For 13 crystals that contain selenium I calculated the minimum direct gaps with HSE06, running the calculations in the unnamed code. The table lists the results. The structures used here had already been relaxed with PBE. The column with the mean atomic mass comes from the formulas, not from the calculations.

```
crystal,mean atomic mass (u),minimum direct gap (eV)
Mg7HgSe2S6 (Cm),45.1,2.838
Na3LiFe4Se8 (P1),58.2,2.198
MgZnSe2 (P3m1),61.9,2.619
MnSe (NiAs type),67.0,2.494
LiIn2CuSe4 (I-4),77.0,1.403
Cd3SeS2 (P3m1),80.1,1.535
InCuSe2 (I-42d),84.1,0.619
Cd2Hg2SeS3 (P3m1),100.1,0.853
Zn2Cd2Te3Se (R3m),102.2,1.295
MgHgTeSe (P3m1),107.9,0.990
YbSe (rock salt),126.0,1.374
Pb2SeS (R-3m),131.4,0.895
SnPb6Se7 (I4/mmm),136.8,0.539
```

In this table Mg7HgSe2S6 reaches the largest minimum direct gap, 2.838 eV, while SnPb6Se7 has the smallest minimum direct gap, 0.539 eV. I see a tendency for crystals with a larger minimum direct gap to have a lower mean atomic mass, with some exceptions. Compare YbSe with InCuSe2. With 1.374 eV against 0.619 eV, YbSe has a larger minimum direct gap, yet its mean atomic mass of 126.0 u is higher than the 84.1 u of InCuSe2. I split the table into the 3 crystals that contain magnesium and the others. The mean minimum direct gap is 2.149 eV for the first group and 1.321 eV for the second.